## Maximum shift of a host atom, outward shift of the neighbours and density of states near the Fermi level for a set of point defects in crystals that contain nitrogen

For each of 12 point defects in crystals that contain nitrogen, maximum shift of a host atom, outward shift of the neighbours and density of states near the Fermi level are given. These were obtained with PBEsol, run in Quantum ESPRESSO.

| crystal | crystal structure | defect | max. shift of a host atom (Å) | mean outward shift of neighbours (Å) | DOS within 0.4 eV of the Fermi level (states/eV per atom) |
|---|---|---|---|---|---|
| Ti3CN2 | Immm | Ti vacancy (site 2 of 2), cell of 29 atoms | 0.084 | 0.07 | 0.266 |
| NbN | NiAs type | Nb vacancy, cell of 35 atoms | 0.105 | 0.09 | 0.265 |
| Ti2NbMoN4 | P-3m1 | Mo-on-Nb antisite, cell of 32 atoms | 0.020 | -0.02 | 0.560 |
| TaVN2 | P-6 | V vacancy (site 2 of 3), cell of 35 atoms | 0.089 | 0.06 | 0.284 |
| ZrHf3N4 | Pm-3m | N vacancy (next to 6 Hf), cell of 31 atoms | 0.022 | 0.01 | 0.329 |
| Zr2HfN3 | I4/mmm | N vacancy (next to 4 Hf and 2 Zr), cell of 29 atoms | 0.063 | 0.05 | 0.332 |
| TiMoN2 | P3m1 | N vacancy (site 4 of 4), cell of 31 atoms | 0.065 | 0.06 | 0.539 |
| ZrTiN2 | R-3m | Zr-on-Ti antisite, cell of 28 atoms | 0.058 | 0.06 | 0.378 |
| Nb3CN2 | P-6m2 | N-on-C antisite, cell of 24 atoms | 0.012 | 0.00 | 0.344 |
| TiNb7N8 | Pmm2 | N vacancy (site 3 of 4), cell of 31 atoms | 0.042 | 0.00 | 0.320 |
| NbW2CN2 | P-6m2 | W-on-Nb antisite, cell of 24 atoms | 0.025 | -0.02 | 0.320 |
| Hf4CN3 | R-3m | N vacancy (site 1 of 2), cell of 31 atoms | 0.041 | 0.04 | 0.251 |

A tendency is seen: as the maximum shift of a host atom rises, the outward shift of the neighbours mostly rises with it. Against this trend, the outward shift of the neighbours of the W-on-Nb antisite in NbW2CN2 (-0.02 Å) is smaller than that of the N-on-C antisite in Nb3CN2 (0.00 Å), even though the maximum shift of a host atom of the W-on-Nb antisite in NbW2CN2 (0.025 Å) is larger than that of the N-on-C antisite in Nb3CN2 (0.012 Å).